We calculate the volume per atom and density of 17 crystals of space group P2/m that contain selenium with r2SCAN, using VASP 6.6.1, and collect the results in the table below. The column for mean atomic mass comes from the formula alone.

```
crystal	volume per atom (Å³)	density (g/cm³)	mean atomic mass (u)
Pb3TeSe2	31.294	8.0	151
Pb4TeSeS2	29.332	7.8	137
HfWTe2Se2	26.407	8.1	129
Sn3Pb5Se8	28.698	7.3	126
Pb6SeS5	27.106	7.6	124
ZrHfTe2Se2	29.869	6.3	114
Sn3TeSe2	28.962	6.1	107
GeSnSb4Se8	26.293	5.9	94
CaY2Te2Se2	31.858	4.7	90
NaSbTeSe	28.937	5.0	88
NbVMo2Se8	20.157	6.6	81
Sn8SeS7	24.804	5.2	78
Mg2ZnCd3Se6	22.170	5.8	77
CaY2Se4	28.476	4.4	76
Cd8SeS7	20.675	6.0	75
Ge6SeS5	19.999	4.7	56
Ca2Mg4Se3S3	20.808	3.4	43
```

The density ranges from 3.4 g/cm³ for Ca2Mg4Se3S3 to 8.1 g/cm³ for HfWTe2Se2. Crystals with a higher mean atomic mass mostly have a higher density as well. The tendency does not hold for CaY2Te2Se2 and Cd8SeS7. With 90 u against 75 u, CaY2Te2Se2 has the higher mean atomic mass, yet its density (4.7 g/cm³) is lower than that of Cd8SeS7 (6.0 g/cm³). CaY2Te2Se2 is less dense than Cd8SeS7 even though its atoms are heavier. The reason is that they take up more room: 31.858 Å³ per atom against 20.675 Å³. For the 3 crystals that contain calcium, the mean density is 4.2 g/cm³. For all others it is 6.5 g/cm³.